## Computed minimum optical phonon frequency, Fermi velocity and lattice parameter a of selected crystals of the NiAs type

This table collects calculated minimum optical phonon frequency, Fermi velocity and lattice parameter a for 10 crystals of the NiAs type. The calculations were carried out in VASP with PBEsol. The mean atomic mass is fixed by the formula, so it is not one of the calculated results.

| crystal | min. optical phonon at Γ (cm⁻¹) | mean Fermi velocity (×10⁵ m/s) | a (Å) | mean atomic mass (u) |
|---|---|---|---|---|
| NbCu | 142.39 | 2.85 | 3.983 | 78 |
| CuIr | 52.23 | 3.02 | 2.660 | 128 |
| FeSb | 145.90 | 3.29 | 3.950 | 89 |
| CoBi | 108.38 | 4.15 | 3.985 | 134 |
| CoSb | 155.05 | 5.05 | 3.822 | 90 |
| AlRh | 98.62 | 5.10 | 2.848 | 65 |
| CuBi | 63.13 | 8.93 | 4.343 | 136 |
| ZnAu | 82.33 | 10.79 | 3.939 | 131 |
| AuSn | 53.57 | 11.41 | 4.336 | 158 |
| AuHg | 71.28 | 11.59 | 4.355 | 199 |

AuHg comes out with the largest lattice parameter a in the table, 4.355 Å, whilst CuIr has the smallest lattice parameter a, 2.660 Å. Crystals whose mean atomic mass is higher mostly turn out to have a larger lattice parameter a as well. One exception concerns CuIr and NbCu. The mean atomic mass is higher for CuIr (128 u) than for NbCu (78 u), while the lattice parameter a of CuIr, at 2.660 Å, is smaller than that of NbCu, at 3.983 Å.